### Calculated values for crystals that contain silver: longitudinal speed of sound and bulk modulus

Each of the 11 crystals that contain silver in the table has been treated with PBEsol in VASP, and the longitudinal speed of sound and bulk modulus given there are the results of these calculations.

```
crystal	longitudinal speed of sound (km/s)	bulk modulus (GPa)
SrAg3 (Cu3Au type)	2.934	53
In2Ag2Te3Se (C2)	3.316	46
NaAgH2O2 (Pma2)	3.441	35
AgBiSe2 (R-3m)	3.454	69
YAg2 (P6/mmm)	3.668	77
Mg2AgAuSb2 (P-4m2)	3.774	73
YAg (CsCl type)	4.013	76
TaAg4 (I4/m)	4.060	149
Ga2AgAsSe2 (I-4m2)	4.106	62
ZrTiAg (P4/nmm)	4.882	119
Ag2AsPN4 (I-4)	6.145	171
```

- Where the longitudinal speed of sound is higher, the bulk modulus is usually higher too.
- The tendency is not without exceptions. Thus Ga2AgAsSe2 has a higher longitudinal speed of sound than YAg2 (4.106 km/s against 3.668 km/s), yet its bulk modulus is lower: 62 GPa compared with 77 GPa.
- A further exception is provided by NaAgH2O2 and SrAg3. Although NaAgH2O2 has the higher longitudinal speed of sound (3.441 km/s against 2.934 km/s), its bulk modulus is lower than that of SrAg3 (35 GPa against 53 GPa).
- The highest bulk modulus in the table, 171 GPa, belongs to Ag2AsPN4, whereas NaAgH2O2 has the lowest, 35 GPa.